Comparing gap between filled and empty levels and maximum atomic spin moment in point defects in crystals that contain oxygen

What the table holds is the gap between filled and empty levels and maximum atomic spin moment of 10 point defects in crystals that contain oxygen, and every value comes from a DD-PBE0 calculation run in VASP. Before any of these calculations, the crystal structures had been relaxed with r2SCAN, which is another method.

| crystal | crystal structure | defect | gap between filled and empty levels (eV) | max. spin moment of an atom (μB) |
|---|---|---|---|---|
| WO3 | P2_1/c | Ti-doped, cell of 32 atoms | 1.99 | 0.7 |
| WSnO5 | C2 | Al-doped, cell of 28 atoms | 1.94 | 0.7 |
| HfO2 | Pca2_1 | H-doped, cell of 24 atoms | 1.52 | 0.2 |
| AlAgSiO4 | I-4 | B-doped, cell of 35 atoms | 1.31 | 0.1 |
| Ni2SiO4 | spinel | 12.5% C | 1.23 | 1.7 |
| Zr3TiO8 | I-42m | Bi-doped, cell of 24 atoms | 1.12 | 0.2 |
| Pt2Bi2O7 | Fd-3m | Cr-doped, cell of 44 atoms | 0.00 | 2.5 |
| ZnO | rock salt | Zn vacancy, cell of 31 atoms | 0.00 | 0.1 |
| CaO | rock salt | As-doped, cell of 32 atoms | 0.00 | 0.4 |
| Sr3AlO4F | I4/mcm | K-doped, cell of 36 atoms | 0.00 | 0.1 |

Here the gap between filled and empty levels doesn't say much about the maximum atomic spin moment, and the two don't line up in any clear way.